MACE calculations with MACE-MPA-0+D3(BJ) gave the density and volume per atom of the 12 crystals that contain cadmium in the table.

| crystal | density (g/cm³) | volume per atom (Å³) |
|---|---|---|
| ZnCd3Te2Se2 (Cmm2) | 5.616 | 30.1 |
| Mg2Cd6Te3Se4S (Cm) | 5.009 | 30.1 |
| ZnCdTeSe (Pmm2) | 5.580 | 28.6 |
| In2CdSe3S (P1) | 5.189 | 27.9 |
| Cd7HgTe2S6 (P3m1) | 5.386 | 27.7 |
| CdHgS2 (Pmn2_1) | 6.089 | 25.7 |
| In2CdS4 (I-4) | 4.379 | 25.5 |
| CdSbS2Br (C2/m) | 5.118 | 24.5 |
| BeCd3O4 (P3m1) | 6.101 | 14.0 |
| Mg3CdO4 (Cm) | 4.012 | 12.9 |
| Cd2GeSnO6 (R3) | 7.393 | 11.5 |
| ZnAl4CdO8 (F-43m) | 4.875 | 10.1 |

No pattern connecting density and volume per atom emerges from this table. Mean atomic mass in u divided by volume per atom in Å³ gives the density once multiplied by 1.6605, which yields g/cm³. Averaged over the 4 crystals that contain oxygen, the volume per atom is 12.1 Å³, against 27.5 Å³ for the rest. CdHgS2 and BeCd3O4 have nearly the same density (6.089 g/cm³ and 6.101 g/cm³) but clearly different volumes per atom (25.7 Å³ and 14.0 Å³).